### Point defects in crystals that contain silicon: calculated outward shift of the neighbours and maximum shift of a host atom

For 7 point defects in crystals that contain silicon, the outward shift of the neighbours and maximum shift of a host atom were calculated with optB88-vdW, using CP2K 2026.2, and are summarised in the table.

```
crystal,crystal structure,defect,mean outward shift of neighbours (Å),max. shift of a host atom (Å)
SiGe4,C2/m,"Ge vacancy (site 4 of 4), cell of 29 atoms",-0.327,0.37
Si3Ge7,R3m,"Si vacancy (site 3 of 3), cell of 29 atoms",-0.298,0.43
SiGe11,Cm,"Ge vacancy (site 7 of 11), cell of 23 atoms",-0.224,0.34
Si3Ge4Sn,Pmm2,"Si-on-Sn antisite, cell of 32 atoms",-0.173,0.18
Ni2Si,Pnma,"Ni vacancy (site 1 of 2), cell of 23 atoms",-0.024,0.08
Si11C,Pm,"Si vacancy (site 8 of 11), cell of 23 atoms",0.188,0.70
Hf2SiSnO8,I-4m2,"Hf vacancy (8-fold site), cell of 23 atoms",0.261,0.36
```

Within this set, the maximum shift of a host atom cannot be inferred from the outward shift of the neighbours, as no clear relation between them is seen.